Table of minimum direct gap and effective hole mass for crystals of two elements

For 6 crystals of two elements, the minimum direct gap and effective hole mass were calculated with PBE using ABINIT and are given below. Before these calculations, all structures had been relaxed with PBEsol.

```
crystal  structure  minimum direct gap (eV)  hole mass (mₑ)
Y2O3         P-3m1                      4.7            0.90
AlN       wurtzite                      4.2            0.67
SiC            R3m                      3.3            0.61
Li3Sb        Fm-3m                      2.5            0.28
HfO2        Pca2_1                      4.7            1.94
Si5Sn3       P-43m                      0.6            0.15
```

Crystals with a larger effective hole mass mostly have a larger minimum direct gap as well.